**Computed density of states near the Fermi level and work function of films with (11-20) faces**

Using GPAW and rSCAN, we determined the density of states near the Fermi level and work function of 7 films with (11-20) faces. The table summarizes these results. The calculations were carried out on structures relaxed with PBEsol.

```
crystal           crystal structure   film  DOS within 0.2 eV of the Fermi level (states/eV per atom)  work function (eV)
AlWN2(11-20)                   P3m1  7.4 Å                                                      0.141                3.64
TiNbC2(11-20)                  R-3m  9.3 Å                                                      0.340                3.94
CdSnAs2(11-20)                 R-3m  7.9 Å                                                      0.440                4.82
TaB2(11-20)                  P6/mmm  6.2 Å                                                      0.195                4.94
Co2NiSiGe(11-20)               P3m1  5.7 Å                                                      0.872                4.97
AlB2(11-20)                  P6/mmm  6.0 Å                                                      0.211                4.97
Cu2SeBr(11-20)                  R3m  5.8 Å                                                      0.941                5.87
```

The data showed a general tendency for the work function to be larger where the density of states near the Fermi level was higher. One deviation concerned TiNbC2(11-20) and TaB2(11-20). Although TiNbC2(11-20) had the higher density of states near the Fermi level, with 0.340 states/eV per atom against 0.195 states/eV per atom, its work function (3.94 eV) was smaller than that of TaB2(11-20) (4.94 eV). The extremes of the work function were 5.87 eV for Cu2SeBr(11-20) and 3.64 eV for AlWN2(11-20).